This exercise uses 9 crystals of space group P-62m. Their lattice parameter a and density come from calculations with AM05 in VASP. The mean atomic mass does not come from the calculations. It is found from the formula alone.

| crystal | a (Å) | mean atomic mass (u) | density (g/cm³) |
|---|---|---|---|
| Pt2Si | 6.476 | 139.41 | 16.242 |
| TaW2N3 | 4.966 | 98.44 | 16.076 |
| TaC | 5.230 | 96.48 | 13.523 |
| Ca3Ag3AsP2 | 6.982 | 64.52 | 5.450 |
| Sc3Al3Ga2Ir | 6.624 | 60.83 | 5.848 |
| CaAgP | 6.926 | 59.64 | 5.172 |
| Cu2Si | 6.870 | 51.73 | 7.205 |
| Al2Ni | 6.880 | 37.55 | 4.748 |
| ZrTi5O6 | 5.012 | 35.55 | 5.650 |

As a rule, the density is lower in the crystals whose lattice parameter a is larger. The rule is not strict. Pt2Si has a larger lattice parameter a than ZrTi5O6 (6.476 Å against 5.012 Å). Yet its density is higher: 16.242 g/cm³ against 5.650 g/cm³.